**Calculated volume per atom, formation energy and Young's modulus for crystals of space group R-3m**

The volume per atom, formation energy and Young's modulus of 9 crystals of space group R-3m are given in the table. All of them were obtained from calculations with SevenNet-l3i5 in SevenNet.

| crystal | volume per atom (Å³) | formation energy (eV/atom) | Young's modulus (GPa) |
|---|---|---|---|
| InAgO2 | 15.46 | -1.06 | 78.5 |
| LaTaTe2O2 | 20.79 | -1.49 | 79.8 |
| Sn2SeS3 | 25.43 | -0.36 | 45.1 |
| Ga3InCd2O8 | 12.54 | -1.58 | 135.3 |
| Zr4NbN5 | 12.02 | -1.56 | 297.9 |
| La2YH6F3 | 15.79 | -1.70 | 63.9 |
| TiSnC2 | 11.74 | 0.35 | 309.9 |
| Cu3AuO2 | 13.98 | -0.32 | 8.4 |
| Ti2Co3Ir3 | 13.36 | -0.49 | 212.3 |

Of the crystals in the table, TiSnC2 has the highest Young's modulus (309.9 GPa) and Cu3AuO2 the lowest Young's modulus (8.4 GPa). As a rough guide, the crystals whose Young's modulus is higher are mostly the ones whose volume per atom is smaller. An example that does not fit is LaTaTe2O2, whose Young's modulus of 79.8 GPa is higher than the 8.4 GPa of Cu3AuO2, while its volume per atom, at 20.79 Å³, is larger than the 13.98 Å³ of Cu3AuO2.